The following table holds calculated values. It gives the density of states near the Fermi level, change in volume per atom and substitution energy for 17 tin-doped crystals. The calculations used PBE in the unnamed code.

```
crystal     crystal structure                                                              defect  DOS within 0.4 eV of the Fermi level (states/eV per atom)  change in volume (%)  substitution energy (eV)
Ti2CN                  P4/mmm                                          Sn-doped, cell of 32 atoms                                                       0.30                 2.174                     6.242
TaMoN2                  P-3m1                                          Sn-doped, cell of 32 atoms                                                       0.41                 2.353                     4.311
TaNbC                    P2/m                                          Sn-doped, cell of 24 atoms                                                       0.38                 1.129                     3.174
Hf3TiN2                    Cc                                          Sn-doped, cell of 36 atoms                                                       0.52                 1.211                     2.973
FeReAs                  P-62m                                          Sn-doped, cell of 27 atoms                                                       0.88                 2.103                     2.028
Al13Os4                  C2/m                                          Sn-doped, cell of 34 atoms                                                       0.23                 1.588                     1.782
AlPt                    P2_13                                          Sn-doped, cell of 32 atoms                                                       0.14                 1.806                     1.709
CoNi3Si8                 Pmmm                                          Sn-doped, cell of 24 atoms                                                       0.23                 3.742                     1.408
NbAl10Mo                  R-3                                          Sn-doped, cell of 48 atoms                                                       0.24                 1.083                     1.006
MgAlAu2              P6_3/mmc                                          Sn-doped, cell of 32 atoms                                                       0.23                 1.664                     0.879
LuGa5Co                P4/mmm                                          Sn-doped, cell of 28 atoms                                                       0.36                 1.912                     0.671
GaInSbAs                  R3m                                          Sn-doped, cell of 28 atoms                                                       0.17                -0.289                     0.659
Li2Ga4PtRh               R-3m  Sn-doped, +2% biaxial strain in the (0001) plane, cell of 32 atoms                                                       0.32                 0.792                     0.356
CrSb2                    Pnnm                                          Sn-doped, cell of 24 atoms                                                       0.48                -0.196                     0.308
TiTaAl2                  P2/m                                          Sn-doped, cell of 36 atoms                                                       0.87                 1.014                     0.282
Tl                        hcp  Sn-doped, −1% biaxial strain in the (0001) plane, cell of 36 atoms                                                       0.46                -0.255                     0.078
In3Ni2                  P-3m1                                          Sn-doped, cell of 30 atoms                                                       0.35                -0.018                    -0.051
```

As a rule, a larger change in volume per atom goes with a higher substitution energy in this table. Sn-doped CoNi3Si8 and Sn-doped TaNbC go against this tendency. The change in volume per atom of Sn-doped CoNi3Si8 is larger, at 3.742 % against 1.129 %. Yet its substitution energy is lower, at 1.408 eV against 3.174 eV. The 3 crystals that contain nitrogen have a mean substitution energy of 4.509 eV. The remaining crystals have a mean of 1.021 eV. We consider neutral defects only. Each energy assumes that atoms are exchanged with the pure elements.